### Calculated effective electron mass and band gap of crystals that contain oxygen

Below are calculated effective electron mass and band gap for 9 crystals that contain oxygen. The method throughout is WC, and the code is FLEUR. Keep in mind that the geometries were taken from a PBE relaxation done beforehand. The mean atomic mass column is taken from the formula, not from any of the runs.

```
crystal           structure  electron mass (mₑ)  band gap (eV)  mean atomic mass (u)
AlGa2InO6             P-3m1               0.226            1.9                    38
Li2TaNbO6               R-3               0.619            2.8                    38
SrCaSn2O6             Fm-3m               0.183            1.1                    46
ZrHf2TiO8             P-4m2               1.289            2.3                    52
BaCaYTaO6             F-43m               0.594            3.4                    54
SiPbO3     cubic perovskite               0.285            1.3                    57
Zr2Pb3O7             I4/mmm               0.408            2.0                    76
YBiTeO2                I4mm               0.173            0.7                    91
Ba2TeO                 P3m1               0.343            1.3                   105
```

No crystal in the table has a band gap above that of BaCaYTaO6 (3.4 eV) or below that of YBiTeO2 (0.7 eV). Where the band gap is larger, the effective electron mass is usually larger too. An exception to watch for is BaCaYTaO6. Its band gap of 3.4 eV is above the 2.3 eV of ZrHf2TiO8, and still its effective electron mass (0.594 mₑ) is smaller than that of ZrHf2TiO8 (1.289 mₑ). Whether all of these crystals can be made is not something these calculations reveal. Some of them exist only on paper.